For 6 crystals that contain iodine, I calculated the mean nearest-neighbour distance, band gap, Young's modulus and bulk modulus with PBE in VASP 6.6.1, and the results are in the table below.

| crystal | structure | mean nearest-neighbour distance (Å) | band gap (eV) | Young's modulus (GPa) | bulk modulus (GPa) |
|---|---|---|---|---|---|
| CsHgIBr2 | P4/mmm | 3.136 | 0.00 | 20.64 | 21 |
| CaMgAsI | Pmm2 | 2.757 | 1.06 | 12.83 | 24 |
| CsTlI2 | P4/mmm | 3.832 | 2.74 | 12.30 | 13 |
| CsTlIBr | P4/mmm | 3.581 | 2.84 | 13.02 | 11 |
| KTlI2 | P-3m1 | 3.587 | 2.97 | 13.91 | 12 |
| CsK3I2Br2 | I4/mmm | 3.477 | 3.79 | 14.06 | 11 |

On the whole, the band gap falls as the bulk modulus rises in this table. Against this, CaMgAsI has a higher bulk modulus than CsHgIBr2 (24 GPa against 21 GPa), while its band gap is larger: 1.06 eV against 0.00 eV. The 3 crystals that contain thallium have a mean band gap of 2.85 eV, and the others one of 1.62 eV. Of all the crystals here, CsK3I2Br2 has the largest band gap (3.79 eV) and CsHgIBr2 the smallest (0.00 eV).